**Table of minimum direct gap, ionisation energy and electron affinity: films that contain aluminium**

The table lists minimum direct gap, ionisation energy and electron affinity for 16 films that contain aluminium, calculated with PBE0@PBE in GPAW. Structural relaxation used a different method, PBE.

```
crystal             crystal structure                     film  minimum direct gap (eV)  ionisation energy (eV)  electron affinity (eV)
Al3As2P(11-20)                   P3m1                    6.0 Å                    1.777                     6.2                    4.56
Al3Ga2As5(100)                   Imm2                    6.1 Å                    1.831                     6.0                    4.43
AlGaIn2N4(11-20)                 P3m1                    5.1 Å                    2.298                     6.4                    4.10
AlGaO3(11-20)                     R-3                    4.9 Å                    4.415                     8.5                    4.09
AlGa3BP5(100)                       –    9 Å, B at the surface                    2.268                     6.3                    4.06
AlB2P3(110)                    Cmc2_1                    5.2 Å                    2.508                     6.3                    4.02
Al5Ga5As6P4(11-20)                  –   10 Å, P at the surface                    2.350                     6.0                    3.92
GaAlAs2(11-20)                      –  10 Å, As at the surface                    2.358                     5.9                    3.79
Al4GaAs2P3(100)                  Imm2                    7.9 Å                    2.687                     6.3                    3.65
HfAlN2F(11-20)                  P-6m2                    6.6 Å                    1.929                     5.4                    3.48
Al2SeS(100)                    Pmn2_1                   11.2 Å                    2.610                     6.1                    3.47
Al2Ga2InAs5(010)                   Cm                    8.2 Å                    2.612                     5.9                    3.41
GaAlP2(11-20)                    P3m1                    7.8 Å                    3.317                     6.5                    3.33
AlGa2P2N(010)                      Cm                    3.7 Å                    4.156                     6.8                    2.92
AlGaB2N4(11-20)                  P3m1                    4.3 Å                    3.538                     6.3                    2.72
YAlO3(11-20)                     R-3c                    5.3 Å                    6.296                     7.9                    1.64
```

By and large, the crystals with the larger minimum direct gap are those with the smaller electron affinity. Against this tendency, the minimum direct gap of AlGaO3(11-20) exceeds that of HfAlN2F(11-20) (4.415 eV against 1.929 eV), while its electron affinity is larger: 4.09 eV against 3.48 eV.